### Formation energy, density and volume per atom across a set of crystals of three elements

We calculated the formation energy, density and volume per atom of 15 crystals of three elements with PBEsol, running the calculations in VASP. The table gathers the results. Note the difference in origin: the mean atomic mass follows from the formula, not from the calculations.

| crystal | structure | formation energy (eV/atom) | mean atomic mass (u) | density (g/cm³) | volume per atom (Å³) |
|---|---|---|---|---|---|
| Pt4Bi7Sb | R3 | -0.2710 | 197.08 | 13.11 | 24.95 |
| NdAuPb | P-3m1 | -0.5453 | 182.80 | 11.34 | 26.78 |
| Au2GeTe3 | Imm2 | 0.0050 | 141.56 | 7.88 | 29.84 |
| TaVRe | Imma | -0.2671 | 139.37 | 15.09 | 15.34 |
| TaW3C2 | P6_3/mmc | 0.1208 | 126.08 | 16.41 | 12.76 |
| Ga3Bi2As | P3m1 | -0.0133 | 117.01 | 6.80 | 28.59 |
| Ti3Sn2Sb2 | C2/m | -0.2590 | 89.22 | 6.78 | 21.87 |
| Zn8Cd3Ag5 | Pm-3m | 0.0070 | 87.48 | 9.15 | 15.87 |
| Ni2AgGe | Heusler | -0.0561 | 74.47 | 9.73 | 12.71 |
| Li3Ce2Ag | R-3m | 0.1574 | 68.16 | 5.48 | 20.65 |
| GaIn3S4 | Pm | -0.5396 | 67.80 | 5.06 | 22.24 |
| RbBr2F | P4/mmm | -1.4749 | 66.07 | 3.74 | 29.30 |
| ZnSnO2 | I-42d | -1.1440 | 54.02 | 5.92 | 15.15 |
| TiNbSi4 | C2/m | -0.5858 | 42.19 | 4.90 | 14.30 |
| Cr2AlB | P6_3/mmc | -0.1287 | 35.45 | 5.29 | 11.13 |

For density, the table runs from 3.74 g/cm³ for RbBr2F up to 16.41 g/cm³ for TaW3C2. There is a tendency here, though not a strict law. A higher mean atomic mass generally goes with a higher density. NdAuPb and TaW3C2 run against this tendency. NdAuPb has the higher mean atomic mass of the two (182.80 u and 126.08 u), while its density is lower (11.34 g/cm³ and 16.41 g/cm³). Although the atoms of NdAuPb are heavier, it is the less dense of the two. This is because its volume per atom is 26.78 Å³, compared with 12.76 Å³ for TaW3C2. For Au2GeTe3, the mean atomic mass is 141.56 u and the density is 7.88 g/cm³. For TaVRe, the mean atomic mass is 139.37 u, close to that of Au2GeTe3, but the density is 15.09 g/cm³.